# Calculated defect formation energy and maximum shift of a host atom of point defects in crystals that contain oxygen

Below are 8 point defects in crystals that contain oxygen with their defect formation energy and maximum shift of a host atom. All values were calculated with MACE-MPA-0 in MACE.

| crystal | crystal structure | defect | defect formation energy (eV) | max. shift of a host atom (Å) |
|---|---|---|---|---|
| Zn2GeSnO6 | R3 | Sn vacancy, cell of 39 atoms | 8.284 | 0.460 |
| TiO2 | Pbcn | O vacancy, cell of 23 atoms | 4.933 | 0.284 |
| Hf2CO | R-3m | C vacancy, cell of 27 atoms | 2.527 | 0.110 |
| Si2GeSnO8 | Imm2 | H interstitial, cell of 37 atoms | 0.474 | 0.274 |
| LuYTa2O8 | C2 | H interstitial, cell of 25 atoms | 0.446 | 0.228 |
| Ca3GeO | Imma | H interstitial, cell of 31 atoms | 0.266 | 0.079 |
| AlCuO2 | R-3m | Al-on-Cu antisite, +0.8% biaxial strain in the (0001) plane, cell of 28 atoms | -0.869 | 0.050 |
| Na2CuAgO4 | Amm2 | Cu-on-Ag antisite, +0.5% biaxial strain in the (100) plane, cell of 32 atoms | -1.420 | 0.180 |

Of all the crystals here, the Sn vacancy in Zn2GeSnO6 has the highest defect formation energy (8.284 eV) and the Cu-on-Ag antisite in Na2CuAgO4 the lowest (-1.420 eV). Broadly, the higher the defect formation energy, the larger the maximum shift of a host atom, though the rule is not strict. Take the C vacancy in Hf2CO and the H interstitial in LuYTa2O8, which do not fit: the defect formation energy of the C vacancy in Hf2CO is higher (2.527 eV, against 0.446 eV for the H interstitial in LuYTa2O8), whilst its maximum shift of a host atom is smaller (0.110 Å, against 0.228 Å). The H interstitial in Ca3GeO is another exception: its defect formation energy is higher than that of the Cu-on-Ag antisite in Na2CuAgO4 (0.266 eV against -1.420 eV), yet its maximum shift of a host atom is smaller (0.079 Å against 0.180 Å). The defects are all neutral, and their energies refer to atoms exchanged with the pure elements.